The defect formation energy, outward shift of the neighbours and maximum atomic spin moment of point defects in crystals that contain antimony, as calculated

The table lists defect formation energy, outward shift of the neighbours and maximum atomic spin moment for 6 point defects in crystals that contain antimony. I calculated every value with r2SCAN, running VASP.

\begin{tabular}{lrrrrr}
\hline
crystal & crystal structure & defect & defect formation energy (eV) & mean outward shift of neighbours (Å) & max. spin moment of an atom (μB) \\
\hline
Al3SbAs2 & I-4m2 & As vacancy, cell of 29 atoms & 4.538 & -0.22 & 0.042 \\
TaRuSb & half-Heusler & Ru-on-Sb antisite, cell of 24 atoms & 4.082 & -0.06 & 0.580 \\
MnNiSb & half-Heusler & Sb-on-Ni antisite, cell of 24 atoms & 3.712 & 0.26 & 4.013 \\
CoSb3 & Im-3 & Co-on-Sb antisite, cell of 32 atoms & 2.727 & -0.04 & 2.043 \\
Ga2In3Sb2As3 & R3m & In vacancy (next to 1 As and 3 Sb), cell of 29 atoms & 1.979 & -0.50 & 0.124 \\
ScPtSb & half-Heusler & Sc-on-Sb antisite, cell of 24 atoms & 1.699 & -0.06 & 0.263 \\
\hline
\end{tabular}

Broadly speaking, a crystal with a larger maximum atomic spin moment also has a larger outward shift of the neighbours, but the pattern is not strict. The In vacancy in Ga2In3Sb2As3 and the As vacancy in Al3SbAs2 go the other way. The maximum atomic spin moment is 0.124 μB for the In vacancy in Ga2In3Sb2As3 and 0.042 μB for the As vacancy in Al3SbAs2, so larger for the In vacancy in Ga2In3Sb2As3, but the outward shift of the neighbours of the In vacancy in Ga2In3Sb2As3 is smaller, -0.50 Å against -0.22 Å. In terms of outward shift of the neighbours, the range runs from -0.50 Å for the In vacancy in Ga2In3Sb2As3 up to 0.26 Å for the Sb-on-Ni antisite in MnNiSb. These are neutral defects. The energies assume the atoms are exchanged with the pure elements.